The table lists maximum gap near the Fermi level and maximum atomic spin moment for 12 point defects in crystals that contain tantalum. All values were calculated at the PBEsol level with Quantum ESPRESSO 7.5. Structure relaxation was carried out with PBE prior to the calculations reported here.

| crystal | crystal structure | defect | max. gap near the Fermi level (eV) | max. spin moment of an atom (μB) |
|---|---|---|---|---|
| Ba2TaAlO6 | P4/mmm | Ta vacancy, cell of 39 atoms | 2.73 | 0.47 |
| ScTa2AlO8 | Imm2 | P-doped, cell of 36 atoms | 0.77 | 0.30 |
| Y2TaNbO8 | P2 | Nb-on-Y antisite (site 2 of 2), cell of 24 atoms | 3.21 | 0.70 |
| Li2TaNbO6 | R3 | F interstitial, cell of 41 atoms | 3.21 | 0.16 |
| TaGaC2 | R3m | Ga-on-Ta antisite, cell of 28 atoms | 0.92 | 0.00 |
| Ta2O5 | Cmmm | Mo-doped, cell of 28 atoms | 1.48 | 0.38 |
| Na2TaNbO6 | R-3 | Na-on-Nb antisite, cell of 40 atoms | 1.96 | 0.38 |
| YTaO4 | P2/c | Y-on-Ta antisite, cell of 24 atoms | 3.67 | 0.46 |
| Sr4TaAlO8 | C2/m | 12.5% N | 2.30 | 0.56 |
| TaNbO5 | Pm | Mo-doped, cell of 28 atoms | 1.46 | 0.44 |
| ScTaSi2O8 | I-4m2 | 25% Al | 3.35 | 0.13 |
| LiTaO3 | R-3 | Li interstitial, cell of 41 atoms | 4.03 | 0.09 |

Across the listed crystals, maximum gap near the Fermi level and maximum atomic spin moment vary without a clear connection. Maximum gap near the Fermi level: maximum 4.03 eV for the Li interstitial in LiTaO3, minimum 0.77 eV for P-doped ScTa2AlO8.